Calculated Poisson's ratio, Debye temperature and shear modulus for crystals that contain barium

Here we turn to 18 crystals that contain barium. Their Poisson's ratio, Debye temperature and shear modulus, as calculated with PET-OMAD-S in UPET, are listed in the table that follows.

```
crystal                    Poisson's ratio  elastic Debye temperature (K)  shear modulus (GPa)
BaZrO3 (cubic perovskite)             0.25                            519                   93
Ba2YTaO6 (Fm-3m)                      0.27                            448                   79
BaMg2N2 (P2/m)                        0.23                            409                   42
BaNaAl8 (Cmmm)                        0.28                            352                   25
BaAl4 (Fmmm)                          0.27                            317                   26
BaCaS2 (P4/mmm)                       0.25                            315                   30
BaMoO4 (I4_1/a)                       0.32                            287                   24
BaH2 (fluorite)                       0.24                            273                   19
BaLaAl8 (Cmmm)                        0.37                            254                   17
BaMo2PbO8 (I-4)                       0.35                            254                   21
BaCu2O2 (I4_1/amd)                    0.38                            241                   20
BaPbF4 (P4/mmm)                       0.37                            215                   18
BaHfInSi2 (Cmmm)                      0.34                            206                   22
Ba2TeS (P4/mmm)                       0.27                            201                   20
Ba2BrN (R-3m)                         0.30                            195                   17
BaMg2 (P6_3/mmc)                      0.29                            188                   10
BaTe (rock salt)                      0.28                            165                   16
BaPd (Cmcm)                           0.32                            153                   14
```

The shear modulus is highest for BaZrO3, where it reaches 93 GPa, and lowest for BaMg2, where it comes to 10 GPa. The table suggests that the Debye temperature generally follows the shear modulus: crystals whose shear modulus is higher mostly have a Debye temperature that is higher too. BaHfInSi2 is one case that doesn't fit. Its shear modulus of 22 GPa is higher than the 19 GPa of BaH2. Its Debye temperature of 206 K is lower than the 273 K of BaH2. For the 5 crystals that contain oxygen, the mean shear modulus is 47 GPa, and for all the others it is 21 GPa.